Crystals with the rock-salt structure that contain nitrogen and their computed density, longitudinal speed of sound and volume per atom

The values of density, longitudinal speed of sound and volume per atom below were calculated, not measured. They cover 12 crystals with the rock-salt structure that contain nitrogen and were obtained with PBE in CP2K 2026.2.

| crystal | density (g/cm³) | longitudinal speed of sound (km/s) | volume per atom (Å³) |
|---|---|---|---|
| AlN | 4.1 | 11.552 | 8.4 |
| VN | 6.1 | 9.263 | 8.8 |
| TiN | 5.3 | 9.957 | 9.6 |
| GaN | 7.1 | 7.404 | 9.8 |
| TaN | 15.3 | 5.700 | 10.6 |
| NbN | 8.1 | 7.590 | 10.9 |
| ScN | 4.3 | 9.669 | 11.5 |
| HfN | 13.8 | 5.919 | 11.6 |
| ZrN | 7.1 | 7.907 | 12.3 |
| InN | 8.1 | 5.872 | 13.3 |
| YN | 5.8 | 7.458 | 14.8 |
| LaN | 6.7 | 5.688 | 18.9 |

For the longitudinal speed of sound, LaN marks the low end of the table and AlN the high end. Where the longitudinal speed of sound is higher, the density is usually lower. NbN and LaN go against the tendency. The longitudinal speed of sound is higher for NbN, at 7.590 km/s against 5.688 km/s. Its density is still higher, at 8.1 g/cm³ against 6.7 g/cm³. ZrN and YN form one more exception. ZrN has the higher longitudinal speed of sound of the two, 7.907 km/s against 7.458 km/s. Its density is higher all the same, 7.1 g/cm³ against 5.8 g/cm³. Each step down the group in ScN 9.669 km/s, YN 7.458 km/s, LaN 5.688 km/s brings a drop in the longitudinal speed of sound. With PBE, calculated volumes are usually a little too large. The densities are correspondingly a little too low.